Change in volume per atom and distance to the site's neighbours computed for cadmium-doped crystals

The table lists change in volume per atom and distance to the site's neighbours for 15 cadmium-doped crystals, calculated with PET-MAD-S 1.6 in UPET.

```
crystal    crystal structure                      defect  change in volume (%)  mean distance to neighbours (Å)
AlCo               CsCl type  Cd-doped, cell of 32 atoms                 2.194                           2.5295
LaAg2                   Imma  Cd-doped, cell of 24 atoms                 0.502                           3.1766
Zn4HgTe5                 I-4  Cd-doped, cell of 40 atoms                 0.002                           2.8168
AlAs               NiAs type  Cd-doped, cell of 48 atoms                 1.036                           2.7620
Ti4C3                   R-3m  Cd-doped, cell of 28 atoms                 1.430                           2.3915
AlCuSe2                I-42d  Cd-doped, cell of 40 atoms                 1.679                           2.6244
LiCuO                 I4/mmm  Cd-doped, cell of 36 atoms                 1.740                           2.6792
Al                    I4/mmm  Cd-doped, cell of 36 atoms                 1.239                           2.8849
Mg2Sc               P6_3/mmc  Cd-doped, cell of 24 atoms                -0.772                           3.1988
In                       bcc  Cd-doped, cell of 32 atoms                -0.422                           3.1698
ZnHgSe2                 P3m1  Cd-doped, cell of 32 atoms                 1.468                           2.6459
AlGa2AsN2               P3m1  Cd-doped, cell of 24 atoms                 3.016                           2.2401
Pd5GeSn               P4/mmm  Cd-doped, cell of 28 atoms                -0.081                           2.8549
Cu2SnBi                P-6m2  Cd-doped, cell of 32 atoms                -0.449                           2.7841
InAlSb2                  R3m  Cd-doped, cell of 28 atoms                 0.888                           2.8137
```

A larger change in volume per atom tends to go with a smaller distance to the site's neighbours in this set. Cd-doped LaAg2 and Cd-doped Cu2SnBi go against this: Cd-doped LaAg2 has the larger change in volume per atom (0.502 % against -0.449 %), yet its distance to the site's neighbours is larger, 3.1766 Å against 2.7841 Å. Of all entries, Cd-doped Mg2Sc reaches the largest distance to the site's neighbours (3.1988 Å), while Cd-doped AlGa2AsN2 has the smallest (2.2401 Å).